## Crystals that contain lithium: effective electron mass and band gap

The table gives effective electron mass and band gap for 10 crystals that contain lithium, calculated with LDA in VASP. Structures come from an earlier relaxation with PBE. Mean atomic masses come from the formulas, not from the calculations. Measured band gaps are usually larger than those calculated with LDA.

| crystal | structure | electron mass (mₑ) | mean atomic mass (u) | band gap (eV) |
|---|---|---|---|---|
| Li2TaPO6 | R-3 | 1.20 | 32.2 | 3.45 |
| Li2TaSbO6 | R-3 | 0.64 | 41.3 | 2.81 |
| Li2TaNbO6 | R-3 | 0.60 | 38.4 | 2.70 |
| Li2TaAsO6 | R-3 | 0.68 | 36.6 | 2.55 |
| NaLiPdH4 | I-4m2 | 0.39 | 20.1 | 1.81 |
| LiBiO3 | C2/c | 0.36 | 52.8 | 0.88 |
| Li2TaNbS6 | R3 | 0.51 | 48.0 | 0.77 |
| LiGaAsI | R3m | 0.06 | 69.6 | 0.56 |
| Li3Bi2PS6 | P-3m1 | 0.24 | 55.2 | 0.44 |
| Li2TaNbSe6 | R3 | 0.33 | 76.2 | 0.32 |

Band gap and effective electron mass tend to rise together in this table. LiGaAsI and Li2TaNbSe6 go against this tendency. The band gap of LiGaAsI is 0.56 eV and that of Li2TaNbSe6 is 0.32 eV, but the effective electron mass of LiGaAsI, 0.06 mₑ, is smaller than that of Li2TaNbSe6, 0.33 mₑ. Of all entries, Li2TaPO6 has the largest band gap (3.45 eV) and Li2TaNbSe6 the smallest (0.32 eV). In the series Li2TaPO6 3.45 eV, Li2TaAsO6 2.55 eV, Li2TaSbO6 2.81 eV, one element moves down its group, and the band gap does not change in one direction. The band gap averages 2.48 eV among the 5 crystals that contain oxygen and 0.78 eV among the rest.